**Density of states near the Fermi level and maximum shift of a host atom of point defects in crystals that contain palladium**

To get a feel for how such data can be read, we start from a table of 11 point defects in crystals that contain palladium. Their density of states near the Fermi level and maximum shift of a host atom were calculated with PBEsol in VASP 6.6.1.

| crystal | crystal structure | defect | DOS within 0.4 eV of the Fermi level (states/eV per atom) | max. shift of a host atom (Å) |
|---|---|---|---|---|
| Pd3Pt | Cu3Au type | Pd-on-Pt antisite, cell of 32 atoms | 1.6 | 0.0 |
| FePd | NiAs type | Pd-on-Fe antisite, cell of 36 atoms | 0.9 | 0.1 |
| LaPd5 | P6/mmm | La vacancy, cell of 35 atoms | 0.8 | 0.1 |
| PdSe | NiAs type | Pd vacancy, cell of 35 atoms | 0.5 | 0.1 |
| NiPdGe | P4/nmm | Ni-on-Ge antisite, cell of 24 atoms | 0.5 | 0.1 |
| PdTe2 | CdI2 type | H interstitial, cell of 28 atoms | 0.4 | 0.3 |
| Pd2As | P-62m | As vacancy (site 2 of 2), cell of 26 atoms | 0.4 | 0.2 |
| BaPd2As2 | P4/mmm | Ba interstitial, cell of 31 atoms | 0.4 | 0.7 |
| Pd2Pt2SiGe | Pmmm | Pt-on-Si antisite, cell of 24 atoms | 0.4 | 0.4 |
| ZnAl4Pd | R-3m | Pd vacancy, cell of 23 atoms | 0.3 | 0.2 |
| Al4Cu4PdSn | Cm | Sn interstitial, cell of 31 atoms | 0.3 | 2.3 |

Reading down the column, we find that the maximum shift of a host atom is largest for the Sn interstitial in Al4Cu4PdSn, at 2.3 Å, and smallest for the Pd-on-Pt antisite in Pd3Pt, at 0.0 Å. In most cases, the crystal with the larger maximum shift of a host atom of a pair is also the one whose density of states near the Fermi level is lower, so one property tends to fall as the other rises. We should not expect the rule to hold for every pair. For the Ba interstitial in BaPd2As2 and the Pd vacancy in ZnAl4Pd, the maximum shift of a host atom values are 0.7 Å and 0.2 Å, so the Ba interstitial in BaPd2As2 has the larger one, but the density of states near the Fermi level values are 0.4 states/eV per atom and 0.3 states/eV per atom, and the density of states near the Fermi level of the Ba interstitial in BaPd2As2 is higher.